### Calculated values: mean nearest-neighbour distance, surface energy and ionisation energy of films that contain germanium

The table lists the calculated mean nearest-neighbour distance, surface energy and ionisation energy of 7 films that contain germanium, obtained with PBE+D3(BJ) in CP2K 2026.2.

```
crystal         crystal structure    film  mean nearest-neighbour distance (Å)  surface energy (J/m²)  ionisation energy (eV)
GeO2(100)                  rutile   6.6 Å                                1.874                  1.163                   8.558
Ga2SiGeO7(010)                 Cm  12.2 Å                                1.745                  1.548                   7.382
Ge3N4(0001)                P6_3/m   6.2 Å                                1.799                  2.109                   6.267
GeSnO4(001)               P-42_1m  12.2 Å                                1.957                  2.408                   6.003
Si2GeC(11-20)                 R3m   3.5 Å                                1.936                  1.067                   4.886
GeSnPbC(11-20)                R3m   8.1 Å                                2.336                  0.804                   4.318
SiGeC(010)                   Imm2   3.4 Å                                1.958                  1.083                   3.856
```

Crystals with a larger mean nearest-neighbour distance tend to have a lower ionisation energy. GeO2(100) runs against this tendency: its mean nearest-neighbour distance is larger than that of Ga2SiGeO7(010) (1.874 Å vs. 1.745 Å), but its ionisation energy is higher (8.558 eV vs. 7.382 eV).